Surface energy and mean nearest-neighbour distance across films that contain gold

For 7 films that contain gold we calculated the surface energy and mean nearest-neighbour distance with PET-OMAD-S in UPET, and the table collects those values.

| crystal | crystal structure | film | surface energy (J/m²) | mean nearest-neighbour distance (Å) |
|---|---|---|---|---|
| Zr2Au(100) | I4/mmm | 6.6 Å | 1.79 | 2.85 |
| InAu3(100) | I4/mmm | 8.3 Å | 0.99 | 2.86 |
| Cu2AuSn(100) | Ama2 | 4.3 Å | 0.98 | 2.59 |
| AuSn(11-20) | NiAs type | 4.3 Å | 0.68 | 2.74 |
| NaAuPb(110) | Fmmm | 7.3 Å | 0.52 | 2.92 |
| In2AuSb2(001) | P2/c | 11.4 Å | 0.47 | 2.76 |
| AuPdSn8(010) | C222 | 5.9 Å | 0.36 | 2.76 |

Knowing the mean nearest-neighbour distance of a crystal in this table doesn't really tell you much about its surface energy. For surface energy, the two ends are Zr2Au(100) at 1.79 J/m² and AuPdSn8(010) at 0.36 J/m². If you look at Zr2Au(100) and InAu3(100), the mean nearest-neighbour distance is close, 2.85 Å versus 2.86 Å, but the surface energy is 1.79 J/m² versus 0.99 J/m², which is a clear difference.